The table lists density and degree of spin polarisation near the Fermi level for 18 crystals that contain cobalt, calculated with r2SCAN in VASP. The mean atomic mass is fixed by the chemical formula rather than computed.

| crystal | structure | density (g/cm³) | mean atomic mass (u) | degree of spin polarisation (%) |
|---|---|---|---|---|
| Al4CoCu2Pt | Cmmm | 7.84 | 61.13 | 1.6 |
| Al5CoNi3Cu | P4mm | 6.05 | 43.35 | 2.9 |
| HfCoPtSi2 | Cmme | 11.17 | 97.73 | 8.0 |
| Co3Ni3PtW | P-4m2 | 12.80 | 91.47 | 25.5 |
| CoNiRu | C2/m | 10.26 | 72.90 | 26.5 |
| CoCu2GeSe4 | I-42m | 5.59 | 71.82 | 28.3 |
| Ga4CoIr3 | Im-3m | 14.04 | 114.31 | 34.0 |
| AlFeCo2 | Heusler | 7.37 | 50.17 | 39.3 |
| Al4CoPtIr2 | Cmmm | 11.72 | 93.30 | 41.6 |
| Co2As | P4/nmm | 8.69 | 64.26 | 45.9 |
| Fe2CoSn | F-43m | 9.01 | 72.33 | 58.2 |
| CoH | rock salt | 7.95 | 29.97 | 59.0 |
| Fe4Co3Pd | Cmmm | 8.71 | 63.32 | 63.3 |
| YCo2 | cubic Laves | 7.45 | 68.92 | 71.1 |
| YCo5 | P6/mmm | 7.73 | 63.93 | 78.0 |
| ZrCo3 | Cu3Au type | 8.62 | 67.01 | 92.3 |
| HfCoF6 | Fm-3m | 4.56 | 43.93 | 100.0 |
| CoPb2TeO6 | Fm-3m | 9.18 | 69.69 | 100.0 |

The mean atomic mass hardly differs between Al5CoNi3Cu and HfCoF6, at 43.35 u and 43.93 u, while the degree of spin polarisation near the Fermi level is 2.9 % for Al5CoNi3Cu and 100.0 % for HfCoF6. In this table, the mean atomic mass and the degree of spin polarisation near the Fermi level are not related in any clear way.